Calculated density of states near the Fermi level, degree of spin polarisation near the Fermi level and Fermi velocity of crystals that contain nickel

The table lists the density of states near the Fermi level, degree of spin polarisation near the Fermi level and Fermi velocity of 6 crystals that contain nickel, calculated with LAK in VASP. Only the chemical formula is needed for the mean atomic mass, so it is not a result of the calculations.

<table>
<tr><th>crystal</th><th>structure</th><th>DOS within 0.2 eV of the Fermi level (states/eV per atom)</th><th>degree of spin polarisation (%)</th><th>mean Fermi velocity (×10⁵ m/s)</th><th>mean atomic mass (u)</th></tr>
<tr><td>AlNi3</td><td>Cu3Au type</td><td>0.44</td><td>44.6</td><td>3.5</td><td>50.77</td></tr>
<tr><td>Fe2Ni</td><td>antifluorite</td><td>0.65</td><td>60.3</td><td>4.1</td><td>56.79</td></tr>
<tr><td>CoNiSi</td><td>half-Heusler</td><td>0.94</td><td>58.5</td><td>3.5</td><td>48.57</td></tr>
<tr><td>VNiSi</td><td>half-Heusler</td><td>1.04</td><td>98.9</td><td>1.6</td><td>45.91</td></tr>
<tr><td>Ni2H</td><td>R-3m</td><td>1.19</td><td>76.5</td><td>2.3</td><td>39.46</td></tr>
<tr><td>FeNi</td><td>CsCl type</td><td>1.43</td><td>79.8</td><td>2.7</td><td>57.27</td></tr>
</table>

In general, the density of states near the Fermi level is higher where the degree of spin polarisation near the Fermi level is higher. The tendency fails for Fe2Ni and CoNiSi. Although Fe2Ni has the higher degree of spin polarisation near the Fermi level, 60.3 % against 58.5 %, its density of states near the Fermi level of 0.65 states/eV per atom is lower than the 0.94 states/eV per atom of CoNiSi. VNiSi shows the highest degree of spin polarisation near the Fermi level in the table, 98.9 %, while AlNi3 shows the lowest, 44.6 %.